### Comparison of minimum direct gap and ionisation energy across films with (11-20) faces

The values of minimum direct gap and ionisation energy shown here for 8 films with (11-20) faces come from r2SCAN+D3(BJ) calculations carried out in VASP. The crystal structures were relaxed beforehand with PBEsol.

```
crystal          crystal structure             film  minimum direct gap (eV)  ionisation energy (eV)
ZnHg4Se5(11-20)                R3m            8.5 Å                    1.013                   5.592
CdHgTeS(11-20)                P3m1            4.4 Å                    2.162                   5.772
MgSnN2(11-20)                  R3m            3.4 Å                    1.587                   5.564
NaSnN(11-20)                P6_3mc            8.3 Å                    0.742                   3.550
SiGeSn2(11-20)                 R3m  8.6 Å, H-capped                    1.348                   4.664
Al3GaSb4(11-20)                R3m            4.4 Å                    1.710                   5.261
Zn2TeS(11-20)                 P3m1            6.1 Å                    2.678                   5.849
InCuO2(11-20)             P6_3/mmc            5.0 Å                    0.491                   4.584
```

Zn2TeS(11-20) has the highest ionisation energy in the table, at 5.849 eV, while NaSnN(11-20) has the lowest ionisation energy, at 3.550 eV. The ionisation energy and the minimum direct gap go roughly together in this table, in that a higher ionisation energy usually comes with a larger minimum direct gap. Comparing ZnHg4Se5(11-20) and Al3GaSb4(11-20) shows an exception. The ionisation energy is higher for ZnHg4Se5(11-20) (5.592 eV) than for Al3GaSb4(11-20) (5.261 eV). The minimum direct gap, however, is smaller for ZnHg4Se5(11-20) (1.013 eV) than for Al3GaSb4(11-20) (1.710 eV). The 3 crystals that contain tin have a mean ionisation energy of 4.593 eV, compared with 5.412 eV for the rest.